For 16 crystals of space group C2/m, the density and volume per atom given below were calculated with GFN1-xTB using tblite 0.8.0. The mean atomic mass is not a result of the calculations. It follows from the formula.

| crystal | density (g/cm³) | volume per atom (Å³) | mean atomic mass (u) |
|---|---|---|---|
| HfTi3N4 | 8.3 | 9.45 | 47 |
| HfTi5N6 | 7.5 | 9.27 | 42 |
| Ti5MoN6 | 6.4 | 9.09 | 35 |
| Ti4MoN5 | 6.4 | 9.32 | 36 |
| ZrTi4N5 | 6.3 | 9.33 | 35 |
| ZrTi5N6 | 6.2 | 9.27 | 35 |
| HfGa4O8 | 6.1 | 12.19 | 45 |
| Ti2VCN2 | 5.9 | 8.70 | 31 |
| Ti2V2CN | 5.6 | 11.08 | 37 |
| Ge2Sn | 5.5 | 26.65 | 88 |
| Ti6CN5 | 5.5 | 9.32 | 31 |
| Ti2CN | 5.3 | 9.52 | 30 |
| Ge4Sn | 5.3 | 25.68 | 82 |
| SiGeSn2 | 5.2 | 27.18 | 85 |
| AlB3As4 | 4.9 | 15.12 | 45 |
| SiGe3 | 4.3 | 23.71 | 61 |

Crystals with a larger volume per atom mostly have a lower density. The tendency does not hold for HfTi3N4 and Ti2VCN2. Although HfTi3N4 has the larger volume per atom, 9.45 Å³ compared with 8.70 Å³, its density of 8.3 g/cm³ is higher than the 5.9 g/cm³ of Ti2VCN2.

The mean atomic mass of HfTi3N4 is 47 u, compared with 31 u for Ti2VCN2. This explains why HfTi3N4 is denser even though its atoms take up more room, because density equals mean atomic mass divided by volume per atom. Another exception is HfGa4O8 compared with Ti6CN5. Although HfGa4O8 has the larger volume per atom, 12.19 Å³ against 9.32 Å³ for Ti6CN5, it has a higher density: 6.1 g/cm³ against 5.5 g/cm³. Although HfGa4O8 has the larger volume per atom, it is the denser of the two. The reason is its heavier atoms: their mean mass is 45 u, against 31 u for Ti6CN5. Density is mean atomic mass over volume per atom, so the mass difference outweighs the volume difference. Of the crystals listed, 3 contain hafnium. Their mean density is 7.3 g/cm³, compared with 5.6 g/cm³ for the others. The volume per atom is 9.45 Å³ for HfTi3N4 and 9.52 Å³ for Ti2CN, nearly the same. The density, however, is 8.3 g/cm³ for HfTi3N4 and 5.3 g/cm³ for Ti2CN.